For 11 films with (001) faces, the work function and surface energy were obtained from PBEsol calculations in VASP 6.6.1 and are collected in the following table.

```
crystal       crystal structure    film  work function (eV)  surface energy (J/m²)
GaAlP2(001)                Pmmn  14.4 Å               4.927                  0.693
Al2Ga(001)                 C2/c   4.6 Å               4.297                  0.814
CoSbS(001)                 Pbca   5.8 Å               4.658                  0.924
RuSbTe(001)              P2_1/c   9.1 Å               4.649                  1.001
VS(001)                    Pnma   5.7 Å               4.528                  1.156
Nb5Te4(001)                I4/m   5.4 Å               4.140                  1.228
MgAl2Cu(001)               Cmcm   3.5 Å               4.114                  1.611
Al9Rh2(001)              P2_1/c  13.0 Å               4.428                  1.759
TiSiGe(001)                C2/c   4.3 Å               3.957                  1.788
TiC(001)              rock salt   8.6 Å               4.511                  1.912
ZrSi(001)                  Cmcm   9.4 Å               3.639                  2.013
```

Among the crystals considered, ZrSi(001) has the highest surface energy, at 2.013 J/m², while the lowest surface energy, 0.693 J/m², is obtained for GaAlP2(001). On the whole, crystals with a larger work function are found to have a lower surface energy.

An exception is found for VS(001) and Al2Ga(001). The work function of VS(001) is larger (4.528 eV against 4.297 eV), yet its surface energy is higher (1.156 J/m² against 0.814 J/m²). The trend is not followed by TiC(001) and Nb5Te4(001) either. With 4.511 eV, TiC(001) has the larger work function of the two (compared with 4.140 eV for Nb5Te4(001)), but its surface energy of 1.912 J/m² is higher than that of Nb5Te4(001), 1.228 J/m². For VS(001) and TiC(001), the work function is practically identical, at 4.528 eV and 4.511 eV, whereas the surface energy differs markedly, at 1.156 J/m² and 1.912 J/m².